Density and lattice parameter a of crystals with the rock-salt structure

This table gives density and lattice parameter a for 20 crystals with the rock-salt structure. The values are not measured. They were calculated with MACE-MPA-0+D3(BJ), using MACE 0.3.16. The mean atomic mass follows from the chemical formula alone, so it is not a calculated result.

| crystal | density (g/cm³) | mean atomic mass (u) | a (Å) |
|---|---|---|---|
| CsI | 3.891 | 130 | 7.6258 |
| CsBr | 3.761 | 106 | 7.2165 |
| CsCl | 3.331 | 84 | 6.9498 |
| CaTe | 4.475 | 84 | 6.2900 |
| RbBr | 3.397 | 83 | 6.8636 |
| BaO | 5.979 | 77 | 5.5432 |
| CdS | 5.983 | 72 | 5.4333 |
| AgCl | 5.642 | 72 | 5.5259 |
| LiI | 4.351 | 67 | 5.8897 |
| SrO | 5.030 | 52 | 5.1531 |
| YN | 5.888 | 51 | 4.8783 |
| LiBr | 3.660 | 43 | 5.4016 |
| ZnO | 6.789 | 41 | 4.3019 |
| CaS | 2.663 | 36 | 5.6452 |
| ScN | 4.368 | 29 | 4.4759 |
| KF | 2.520 | 29 | 5.3502 |
| MgS | 2.754 | 28 | 5.1419 |
| AlN | 4.222 | 20 | 4.0099 |
| MgO | 3.587 | 20 | 4.2103 |
| LiH | 0.889 | 4 | 3.9007 |

Crystals with a higher mean atomic mass mostly have a larger lattice parameter a as well. This is a tendency, not a strict rule. SrO and CaS do not follow this tendency. SrO has the higher mean atomic mass (52 u against 36 u), but its lattice parameter a is smaller (5.1531 Å against 5.6452 Å). For the 3 crystals that contain caesium, the mean lattice parameter a is 7.2640 Å, compared with 5.1773 Å for the others. The lattice parameter a is largest for CsI, at 7.6258 Å, and smallest for LiH, at 3.9007 Å.